Refractive index at 589 nm and onset of strong absorption of crystals that contain aluminium

The table below lists the refractive index at 589 nm and onset of strong absorption of 9 crystals that contain aluminium, calculated with PBEsol (shifted to the HSE06 gap) in VASP. The mean atomic mass is taken from the formula of each crystal, not from the calculations.

\begin{tabular}{lrrr}
\hline
crystal & mean atomic mass (u) & refractive index at 589 nm & onset of absorption above 10 per μm (eV) \\
\hline
AlGaSbAs (Pmm2) & 73 & 4.0 & 2.271 \\
Al2Te3 (I4\_1md) & 87 & 2.9 & 3.347 \\
AlAg2BS4 (I-4) & 48 & 2.6 & 4.191 \\
NaAl2Ag3B2S8 (C2) & 42 & 2.5 & 4.174 \\
NaAlAgBS4 (I-4) & 37 & 2.4 & 4.252 \\
Na3Al2AgB2S8 (C2) & 32 & 2.3 & 4.491 \\
Na2AlBS4 (I-4) & 27 & 2.2 & 5.361 \\
LaAl2BiO6 (P-3m1) & 50 & 2.1 & 5.071 \\
LaLuAl2O6 (P-3m1) & 46 & 1.9 & 6.155 \\
\hline
\end{tabular}

As a rule, though with some exceptions, the crystals with the higher refractive indices at 589 nm have the lower onsets of strong absorption. Not every pair follows the pattern. For AlAg2BS4 and NaAl2Ag3B2S8, the refractive indices at 589 nm are 2.6 and 2.5, so AlAg2BS4 has the higher refractive index at 589 nm, yet the onsets of strong absorption are 4.191 eV and 4.174 eV, and the onset of strong absorption of AlAg2BS4 is the higher one. LaLuAl2O6 shows the highest onset of strong absorption in the table (6.155 eV), while the lowest belongs to AlGaSbAs (2.271 eV).